### Crystals that contain aluminium: density and volume per atom

For 20 crystals that contain aluminium we calculated density and volume per atom with PBE, using VASP 6.6.1, and collected the results in the table. Unlike the other columns, the mean atomic mass comes from the formula and was not calculated.

| crystal | structure | density (g/cm³) | volume per atom (Å³) | mean atomic mass (u) |
|---|---|---|---|---|
| BeAl3 | P-6m2 | 2.54 | 14.69 | 22.49 |
| Al4O | Cmmm | 2.61 | 15.77 | 24.79 |
| NbAl2C2 | P6/mmm | 3.17 | 17.88 | 34.18 |
| Sc2AlF3 | P-6m2 | 3.22 | 14.93 | 28.98 |
| Al3B2As | P4mm | 3.71 | 13.25 | 29.58 |
| Al4B3Sb | P-3m1 | 3.85 | 14.13 | 32.76 |
| LuAl3N4 | P-43m | 3.94 | 16.45 | 38.99 |
| Al3BiO3 | P31m | 4.00 | 20.05 | 48.27 |
| Al2Ni | C2/m | 4.48 | 13.93 | 37.55 |
| LaAl3N2 | P3m1 | 4.55 | 15.09 | 41.31 |
| AlAs4 | F-43m | 4.59 | 23.61 | 65.33 |
| AlGeSbH2 | R3m | 4.65 | 15.97 | 44.68 |
| AlIn2 | P4/mmm | 4.65 | 30.53 | 85.54 |
| Al2Te | I4/mmm | 4.71 | 21.36 | 60.52 |
| AlGa5As6 | P31m | 4.82 | 23.68 | 68.76 |
| Mn2Al2Cu | P4mm | 4.86 | 15.55 | 45.48 |
| AlAs5 | I4/mmm | 5.21 | 21.34 | 66.93 |
| AlIn2 | I4/mcm | 5.88 | 24.16 | 85.54 |
| Al3Ag4 | P6/mmm | 6.64 | 18.31 | 73.20 |
| AlNi3 | R-3m | 7.32 | 11.52 | 50.77 |

The largest volume per atom in the table belongs to AlIn2 (P4/mmm), at 30.53 Å³. At the other end is AlNi3, with 11.52 Å³. The volume per atom and the mean atomic mass tend to rise together: a larger volume per atom usually comes with a higher mean atomic mass. Al4O and AlNi3 go against this. The volume per atom is 15.77 Å³ for Al4O and 11.52 Å³ for AlNi3, while the mean atomic mass is 24.79 u for Al4O and 50.77 u for AlNi3, so Al4O has the lower mean atomic mass despite its larger volume per atom.

Volumes from PBE are usually a little larger than measured, so the densities are a little low.